The table lists the mean nearest-neighbour distance, ionisation energy and surface energy of 9 films with (010) faces that contain oxygen, calculated at the r2SCAN+D3(BJ) level with the unnamed plane-wave code.

```
crystal	crystal structure	film	mean nearest-neighbour distance (Å)	ionisation energy (eV)	surface energy (J/m²)
Ba3MoO6(010)	C2/m	6.0 Å	2.1088	4.3	0.7
LaSbO4(010)	Pbcn	12.9 Å	2.0240	5.5	1.2
MgZnO2(010)	C2/m	6.0 Å	1.9887	5.0	2.3
YTaO4(010)	P2/c	5.5 Å	1.9368	8.0	0.9
ScTaO4(010)	P2/c	17.0 Å	1.9344	7.3	1.3
Nb2O5(010)	Pmmn	19.3 Å	1.8568	6.1	0.9
NbAlO4(010)	Pbcn	11.3 Å	1.8276	7.1	1.4
SiGeO4(010)	Cmmm	6.1 Å	1.7663	8.3	1.2
Ga2SiGeO7(010)	Cm	12.2 Å	1.7221	7.6	1.7
```

The data indicate an inverse tendency: where the mean nearest-neighbour distance is larger, the ionisation energy is mostly lower. One departure from the trend concerns YTaO4(010) and NbAlO4(010): the mean nearest-neighbour distance of YTaO4(010) is larger (1.9368 Å versus 1.8276 Å), yet its ionisation energy (8.0 eV) is higher than that of NbAlO4(010) (7.1 eV). The mean nearest-neighbour distance ranges from 1.7221 Å for Ga2SiGeO7(010) to 2.1088 Å for Ba3MoO6(010).